Using the unnamed code at the PBEsol level, we computed the band gap, lattice parameter a and density of 14 crystals of space group Fd-3m that contain oxygen. The table collects these results. The mean atomic mass is included for comparison. It is taken from the formula and does not depend on the calculations.

| crystal | band gap (eV) | a (Å) | mean atomic mass (u) | density (g/cm³) |
|---|---|---|---|---|
| Sn2Bi2O7 | 2.64 | 10.622 | 70 | 8.5 |
| CsOs2O6 | 0.00 | 10.135 | 68 | 7.8 |
| Lu2Ge2O7 | 3.29 | 9.817 | 55 | 8.5 |
| La2Zr2O7 | 3.89 | 10.737 | 52 | 6.1 |
| Lu2Ti2O7 | 2.58 | 9.963 | 51 | 7.5 |
| SnO2 | 1.61 | 8.840 | 50 | 2.9 |
| Gd2Ti2O7 | 2.75 | 10.125 | 47 | 6.7 |
| Y2Zr2O7 | 2.76 | 10.431 | 43 | 5.5 |
| Cu3O4 | 0.00 | 8.198 | 36 | 6.1 |
| GeO2 | 2.79 | 7.948 | 35 | 2.8 |
| Co3O4 | 0.19 | 7.975 | 34 | 6.3 |
| Mn3O4 | 0.00 | 8.203 | 33 | 5.5 |
| TiO2 | 3.33 | 8.334 | 27 | 1.8 |
| SiO2 | 5.49 | 7.430 | 20 | 1.9 |

Of the crystals in the table, La2Zr2O7 has the largest lattice parameter a, 10.737 Å, and SiO2 has the smallest, 7.430 Å. Compare the mean atomic mass with the lattice parameter a: where one is higher, the other is usually larger too. Compare Lu2Ge2O7 with Y2Zr2O7. Although Lu2Ge2O7 has the higher mean atomic mass of the two (55 u against 43 u), its lattice parameter a of 9.817 Å is smaller than the 10.431 Å of Y2Zr2O7. GeO2 and TiO2 likewise do not follow the pattern, because GeO2 combines the higher mean atomic mass (35 u versus 27 u) with a lattice parameter a that is smaller (7.948 Å versus 8.334 Å). A clean trend appears in SiO2 7.430 Å, GeO2 7.948 Å, SnO2 8.840 Å: with each step down the group, the lattice parameter a rises.